This table holds calculated values, not measured ones: the band gap and formation energy of 18 crystals of four elements, obtained with LDA in ABINIT. The mean atomic mass is not a result of the calculations. It follows from the formula.

```json
[
  {"crystal": "Ga2InAs2N (P3m1)", "band gap (eV)": 0.000, "mean atomic mass (u)": 69.7, "formation energy (eV/atom)": -0.0541},
  {"crystal": "Ga2InSbAs2 (P3m1)", "band gap (eV)": 0.000, "mean atomic mass (u)": 87.6, "formation energy (eV/atom)": -0.1888},
  {"crystal": "GaInAsP (P3m1)", "band gap (eV)": 0.276, "mean atomic mass (u)": 72.6, "formation energy (eV/atom)": -0.2600},
  {"crystal": "NaVSeS (P-6m2)", "band gap (eV)": 0.229, "mean atomic mass (u)": 46.2, "formation energy (eV/atom)": -1.0806},
  {"crystal": "NaTaSeS (P-6m2)", "band gap (eV)": 0.495, "mean atomic mass (u)": 78.7, "formation energy (eV/atom)": -1.1872},
  {"crystal": "NaNbSeS (P-6m2)", "band gap (eV)": 0.536, "mean atomic mass (u)": 56.7, "formation energy (eV/atom)": -1.2521},
  {"crystal": "Hf2TaC2N (P-3m1)", "band gap (eV)": 0.000, "mean atomic mass (u)": 96.0, "formation energy (eV/atom)": -1.4123},
  {"crystal": "Ti3Nb3C2N4 (P3m1)", "band gap (eV)": 0.000, "mean atomic mass (u)": 41.9, "formation energy (eV/atom)": -1.5100},
  {"crystal": "Li2TaVO6 (R3)", "band gap (eV)": 2.413, "mean atomic mass (u)": 34.2, "formation energy (eV/atom)": -2.8359},
  {"crystal": "HfSi2SnO8 (Cmmm)", "band gap (eV)": 3.088, "mean atomic mass (u)": 40.1, "formation energy (eV/atom)": -2.9037},
  {"crystal": "CaCdSi2O6 (C2/c)", "band gap (eV)": 3.748, "mean atomic mass (u)": 30.5, "formation energy (eV/atom)": -2.9120},
  {"crystal": "BaTi2PbO6 (I4mm)", "band gap (eV)": 1.877, "mean atomic mass (u)": 53.6, "formation energy (eV/atom)": -3.0821},
  {"crystal": "Sr2VAlO6 (Fm-3m)", "band gap (eV)": 1.326, "mean atomic mass (u)": 34.9, "formation energy (eV/atom)": -3.2856},
  {"crystal": "BaHf2PbO6 (I4mm)", "band gap (eV)": 3.457, "mean atomic mass (u)": 79.8, "formation energy (eV/atom)": -3.3469},
  {"crystal": "Sr2TaAlO6 (Fm-3m)", "band gap (eV)": 3.704, "mean atomic mass (u)": 47.9, "formation energy (eV/atom)": -3.5258},
  {"crystal": "Sr2ZrTiO6 (Fm-3m)", "band gap (eV)": 2.486, "mean atomic mass (u)": 41.0, "formation energy (eV/atom)": -3.5946},
  {"crystal": "BaSrHf2O6 (P4/mmm)", "band gap (eV)": 3.655, "mean atomic mass (u)": 67.8, "formation energy (eV/atom)": -3.7827},
  {"crystal": "ZrHf2TiO8 (P-42m)", "band gap (eV)": 3.440, "mean atomic mass (u)": 52.0, "formation energy (eV/atom)": -3.8179}
]
```

As a tendency, the band gap falls as the formation energy rises in this table. The tendency does not hold for CaCdSi2O6 and Sr2ZrTiO6. The formation energy of CaCdSi2O6 is -2.9120 eV/atom and that of Sr2ZrTiO6 is -3.5946 eV/atom, but the band gap of CaCdSi2O6, 3.748 eV, is larger than the 2.486 eV of Sr2ZrTiO6.

Going down a group does not change the band gap in one direction here: NaVSeS 0.229 eV, NaNbSeS 0.536 eV, NaTaSeS 0.495 eV. In formation energy, Sr2VAlO6 and BaHf2PbO6 are nearly twins (-3.2856 eV/atom and -3.3469 eV/atom). In band gap they are not, with 1.326 eV for Sr2VAlO6 and 3.457 eV for BaHf2PbO6.

I expect the band gaps from LDA to be smaller than measured ones, as they usually are.